This table contains calculated density of states near the Fermi level, maximum atomic spin moment and degree of spin polarisation near the Fermi level for 12 crystals of space group Fm-3m. Method: WC. Code: FLEUR MaX-R8.1. All calculations use structures previously relaxed with PBE. Mean atomic mass: computed from the formula, independent of the calculations.

```
crystal,DOS within 0.2 eV of the Fermi level (states/eV per atom),max. spin moment of an atom (μB),degree of spin polarisation (%),mean atomic mass (u)
Mg7Mn,0.68,3.8,38,28.1
Sr2ZnReO6,0.42,0.5,83,52.3
Fe3Si,0.81,2.5,1,48.9
Ba2CaOsO6,0.51,0.9,72,60.1
CoCu3,1.48,1.5,76,62.4
Mg7V,0.76,2.6,10,27.6
Ni7Pd,1.68,0.7,80,64.7
Sr2OsGeO6,0.42,1.1,60,53.4
AlFe3,0.91,2.4,47,48.6
NaNdZr2O6,1.77,3.2,99,44.6
Ni7Cu,1.43,0.6,74,59.3
Ba2TaRuO6,0.36,0.7,82,65.3
```

The table shows a broad inverse relation between mean atomic mass and maximum atomic spin moment: a higher mean atomic mass usually accompanies a smaller maximum atomic spin moment. A deviation: CoCu3 has mean atomic mass 62.4 u and maximum atomic spin moment 1.5 μB, while Sr2ZnReO6 has mean atomic mass 52.3 u and maximum atomic spin moment 0.5 μB. Although the mean atomic mass of CoCu3 is higher, its maximum atomic spin moment is larger. Mg7Mn has the largest maximum atomic spin moment in the table, 3.8 μB. The smallest is that of Sr2ZnReO6, 0.5 μB.